Crystals that contain ruthenium, calculated Drude plasma energy, product of resistivity and mean free path and elastic constant C12

The following Drude plasma energy, product of resistivity and mean free path and elastic constant C12 of 16 crystals that contain ruthenium come from calculations I ran in VASP with PBEsol.

| crystal | Drude plasma energy (eV) | resistivity × mean free path (×10⁻¹⁶ Ω m²) | C12 (GPa) |
|---|---|---|---|
| TiAlRuW (F-43m) | 5.34 | 7.00 | 186.5 |
| ZrPtRuSi2 (I-4m2) | 4.95 | 12.90 | 154.0 |
| LaRu2Si2 (I4/mmm) | 4.33 | 15.28 | 130.1 |
| AlCu2Ru (F-43m) | 4.75 | 13.22 | 173.9 |
| Al2RhRu (Heusler) | 6.32 | 10.78 | 132.9 |
| CuRu3 (P4/mmm) | 7.11 | 5.06 | 156.6 |
| Ru3Mo (Cu3Au type) | 7.93 | 5.23 | 251.3 |
| AlCu2Ru (Heusler) | 4.80 | 9.76 | 194.1 |
| TiCu4Ru (F-43m) | 2.50 | 15.31 | 134.6 |
| TiAlRu2 (Heusler) | 4.92 | 8.03 | 163.0 |
| Ti3AlRu2 (P4/mmm) | 2.81 | 17.83 | 105.8 |
| CoRu2W (P4/mmm) | 5.87 | 7.21 | 227.1 |
| AlCuIrRu (P4mm) | 4.27 | 9.65 | 169.5 |
| IrRu (WC type) | 8.14 | 4.98 | 220.8 |
| LaGaRu (P4/nmm) | 2.56 | 27.70 | 67.4 |
| NiRuGe (P4/nmm) | 3.42 | 10.58 | 235.7 |

I see a general tendency for the product of resistivity and mean free path to decrease as the elastic constant C12 increases. NiRuGe and CuRu3 go against this: NiRuGe has the higher elastic constant C12 of the two (235.7 GPa against 156.6 GPa), yet its product of resistivity and mean free path is larger (10.58 ×10⁻¹⁶ Ω m² against 5.06 ×10⁻¹⁶ Ω m²). Of all entries, Ru3Mo shows the highest elastic constant C12 (251.3 GPa) and LaGaRu the lowest (67.4 GPa).